Calculated effective hole mass, effective electron mass, mean nearest-neighbour distance and minimum direct gap of crystals of four elements

Calculations with LDA in the unnamed plane-wave code gave the effective hole mass, effective electron mass, mean nearest-neighbour distance and minimum direct gap of 6 crystals of four elements, which the table reports.

| crystal | structure | hole mass (mₑ) | electron mass (mₑ) | mean nearest-neighbour distance (Å) | minimum direct gap (eV) |
|---|---|---|---|---|---|
| Cs2MgPbBr6 | Pmm2 | 0.3 | 0.23 | 2.883 | 2.00 |
| Zr2SnPbO6 | Pmm2 | 0.5 | 0.35 | 2.101 | 1.69 |
| BaTi2SnO7 | Imma | 0.6 | 0.43 | 1.997 | 1.14 |
| BaZrTi2O7 | Imma | 0.7 | 0.82 | 1.993 | 2.46 |
| Mg2ZnCdO4 | P3m1 | 1.1 | 0.24 | 1.967 | 0.99 |
| MgZrAl2O6 | R32 | 0.9 | 0.65 | 1.889 | 3.85 |

In most cases, a larger effective hole mass goes with a smaller mean nearest-neighbour distance. Mg2ZnCdO4 and MgZrAl2O6 depart from this tendency. The effective hole mass of Mg2ZnCdO4 is larger (1.1 mₑ against 0.9 mₑ), but its mean nearest-neighbour distance is larger (1.967 Å against 1.889 Å).